**Films with (100) faces: minimum direct gap and ionisation energy**

This table collects calculated values for 7 films with (100) faces. The properties shown are minimum direct gap and ionisation energy, and every value comes from HSE06@PBE calculations in GPAW. The atomic positions and cell shapes come from an earlier relaxation with PBEsol.

| crystal | crystal structure | film | minimum direct gap (eV) | ionisation energy (eV) |
|---|---|---|---|---|
| ZnCdO2(100) | Pmn2_1 | 5.1 Å | 2.5 | 7.1 |
| NaN3(100) | C2/m | 17.7 Å | 5.4 | 6.3 |
| ZnCd2SeS2(100) | I-4m2 | 8.1 Å | 2.4 | 6.3 |
| MgTa2O6(100) | P4_2/mnm | 9.5 Å | 5.2 | 9.3 |
| RbLiS(100) | P4/nmm | 10.9 Å | 3.2 | 4.6 |
| MgCd2Se3(100) | I-4m2 | 8.6 Å | 2.6 | 6.5 |
| Mg2HgTe2Se(100) | Imm2 | 4.5 Å | 2.6 | 6.0 |

Sorting the crystals by minimum direct gap does not bring any order into the ionisation energy. In this table, the two properties are not clearly related.